Substitution energy and change in volume per atom for a set of carbon-doped crystals that contain nitrogen

SevenNet 0.13.0 was used to compute the substitution energy and change in volume per atom of 8 carbon-doped crystals that contain nitrogen with SevenNet-0. The table collects the results.

```
crystal   crystal structure                     defect  substitution energy (eV)  change in volume (%)
ZrHfN2                P-6m2  C-doped, cell of 36 atoms                      1.62                 0.405
TiN               NiAs type  C-doped, cell of 36 atoms                      1.70                 0.148
NbN                 WC type  C-doped, cell of 36 atoms                      1.73                 0.316
Sc4In3N7               C2/m  C-doped, cell of 28 atoms                      2.21                 0.754
InN                wurtzite  C-doped, cell of 36 atoms                      2.27                 0.698
Sc3HfN4               Pm-3m  C-doped, cell of 32 atoms                      2.32                 0.948
ScIn3N4               P-43m  C-doped, cell of 32 atoms                      2.72                 0.789
Si3N4                P6_3/m  C-doped, cell of 42 atoms                      3.61                 0.706
```

At the top for change in volume per atom stands C-doped Sc3HfN4, with 0.948 %. At the bottom stands C-doped TiN, with 0.148 %. In most cases, the crystal with the higher substitution energy also has the larger change in volume per atom. Not every crystal fits. C-doped Si3N4 has a higher substitution energy than C-doped Sc3HfN4, 3.61 eV against 2.32 eV. Yet its change in volume per atom is smaller, 0.706 % against 0.948 %. 3 crystals in the table contain scandium. Their mean change in volume per atom is 0.830 %. For the rest, it is 0.455 %.

Two points about the defects. They are neutral, and their energies are for atoms exchanged with the pure elements.